Values of density and volume per atom calculated for crystals that contain gallium

The density and volume per atom reported here for 16 crystals that contain gallium are calculated values. They were obtained with VASP, using PBE. The mean atomic mass depends only on the chemical formula and is therefore not a result of the calculations.

```
crystal             density (g/cm³)  volume per atom (Å³)  mean atomic mass (u)
Al3GaP2N6 (P3m1)               3.64                 11.29                  24.7
Sc3GaO6 (R32)                  4.33                 11.52                  30.1
GaNi6Bi (Pmm2)                10.24                 12.78                  78.9
BaGaAgF6 (P312)                4.45                 17.78                  47.7
ZrGa2 (Fddd)                   6.81                 18.76                  76.9
ZnAlGa2 (Amm2)                 5.13                 18.77                  58.0
Al2GaAs3 (P-3m1)               5.07                 19.02                  58.1
Ga4As3F3 (C2)                  4.71                 19.75                  56.1
GaInS3 (P6_3/mmc)              4.27                 21.82                  56.1
AlGa3In2P6 (C2)                4.00                 22.56                  54.3
ScGaAs2 (P3m1)                 4.14                 26.52                  66.1
Ga4Sb3As (Pmm2)                5.26                 28.38                  89.9
GaIn4As5 (I-4m2)               5.28                 28.43                  90.4
Ga2InSb3 (Cm)                  5.33                 32.15                 103.3
Cs2GaAgBr6 (Fm-3m)             4.64                 33.04                  92.3
GaIn5Sb6 (Pm)                  5.37                 35.42                 114.5
```

- With 10.24 g/cm³, GaNi6Bi has the highest density of all crystals in the table, whereas the density of Al3GaP2N6 is lowest, at 3.64 g/cm³.
- The mean atomic masses and densities in the table are broadly correlated: crystals with a higher mean atomic mass mostly show a higher density.
- One deviation from the trend is found when Cs2GaAgBr6 is compared with ZrGa2: with a higher mean atomic mass (92.3 u against 76.9 u), Cs2GaAgBr6 nevertheless has a density that is lower (4.64 g/cm³ against 6.81 g/cm³).
- More room is taken up per atom in Cs2GaAgBr6 than in ZrGa2, at 33.04 Å³ and 18.76 Å³ respectively. For this reason Cs2GaAgBr6 is the less dense of the two, although its atoms are heavier.